This brief covers 8 point defects in crystals that contain scandium. For each, it gives gap between filled and empty levels and maximum atomic spin moment. The values come from PBE calculations run in VASP.

| crystal | crystal structure | defect | gap between filled and empty levels (eV) | max. spin moment of an atom (μB) |
|---|---|---|---|---|
| LiScBi2O7 | C2 | 4.76% N | 0.48 | 0.7 |
| Sc3AlIn2N6 | P3m1 | In vacancy (site 2 of 2), cell of 35 atoms | 0.16 | 0.6 |
| ScAlO3 | R32 | 8.33% F | 0.17 | 0.4 |
| LuScSi2O7 | C2 | F-doped, cell of 33 atoms | 0.00 | 0.3 |
| YScB2O6 | R-3 | Y vacancy, cell of 39 atoms | 0.00 | 0.3 |
| ScN | I4/mmm | N interstitial, −3% biaxial strain in the (001) plane, cell of 33 atoms | 0.00 | 0.2 |
| ScAlIn2N4 | P-42m | 12.5% Cd | 0.04 | 0.1 |
| Sc2CdS4 | I-4 | Zn-doped, cell of 35 atoms | 0.00 | 0.1 |

The trend is positive. A larger gap between filled and empty levels usually comes with a larger maximum atomic spin moment. The trend fails for ScAlIn2N4 with 12.5% Cd and F-doped LuScSi2O7. By gap between filled and empty levels, ScAlIn2N4 with 12.5% Cd is ahead: 0.04 eV against 0.00 eV. By maximum atomic spin moment, the result is smaller for ScAlIn2N4 with 12.5% Cd: 0.1 μB against 0.3 μB.